### Calculated volume per atom and maximum atomic spin moment of crystals of three elements

For 8 crystals of three elements, the table gives the volume per atom and maximum atomic spin moment as calculated with PBE in VASP.

```
crystal	structure	volume per atom (Å³)	max. spin moment of an atom (μB)
Cr2MoO9	P-3m1	12.47	0.1
TaCrN2	P-6	10.33	1.6
Co2Ni7Cu19	P4mm	11.54	1.7
CaFe6Bi2	P3m1	16.78	2.7
FeNi3Pt	I4mm	12.18	2.8
Mn2PI	R-3m	20.22	3.7
MnCrTe2	P-3m1	22.61	3.8
Mn2SbCl	P-6m2	22.40	4.0
```

The volume per atom mostly increases along with the maximum atomic spin moment: a larger maximum atomic spin moment usually comes with a larger volume per atom. Co2Ni7Cu19 departs from this trend: its maximum atomic spin moment is larger than that of Cr2MoO9 (1.7 μB against 0.1 μB), yet its volume per atom is smaller (11.54 Å³ against 12.47 Å³). Averaged over the 3 crystals that contain manganese, the volume per atom is 21.74 Å³, compared with 12.66 Å³ for the rest.